Calculated minimum optical phonon frequency and volume per atom for crystals that contain oxygen

The table below lists the minimum optical phonon frequency and volume per atom of 18 crystals that contain oxygen, all calculated with MACE-MPA-0 in MACE 0.3.16.

| crystal | min. optical phonon at Γ (cm⁻¹) | volume per atom (Å³) |
|---|---|---|
| KTcO4 (I4_1/a) | 78.3 | 18.81 |
| LaVPb2O6 (Pmm2) | −253.4 | 17.47 |
| InCu3O2 (P2) | 27.5 | 15.54 |
| KLaMoO4 (I4mm) | −68.5 | 14.83 |
| Ba3Ti2PbO9 (Cmmm) | −305.6 | 14.16 |
| Ta2Zn2O7 (C2/m) | −50.5 | 14.13 |
| Ba2ZnMoO6 (Fm-3m) | 94.7 | 13.93 |
| W3SeO12 (Pmmm) | −314.6 | 13.85 |
| KHf2AlO6 (P4/mmm) | −313.1 | 13.79 |
| La2ZrZnO6 (R-3) | −66.5 | 13.75 |
| Mg3Sn2O5 (Immm) | −26.7 | 13.65 |
| CaZrO3 (Cm) | −49.4 | 13.50 |
| Na4SiCO6 (C2) | −134.9 | 13.30 |
| LiScPb2O6 (P-31m) | 45.1 | 13.09 |
| Na2NbVO6 (Fm-3m) | −228.7 | 11.83 |
| ZrTiN2O (Cm) | −145.8 | 11.35 |
| ZrTi3O8 (P2) | 76.2 | 11.15 |
| SnSiO4 (Pnc2) | 141.7 | 10.17 |

Among these crystals, KTcO4 has the largest volume per atom (18.81 Å³). The smallest value, 10.17 Å³, is found for SnSiO4. Within this table, knowing the minimum optical phonon frequency of a crystal does not help to predict its volume per atom in any clear way. Splitting the table into two groups helps. Those that contain potassium, 3 crystals in all, average 15.81 Å³ in volume per atom, compared with 13.39 Å³ for the rest. Whenever a phonon frequency in the table is negative, read it as an imaginary frequency. This means that the structure, as given, is not stable.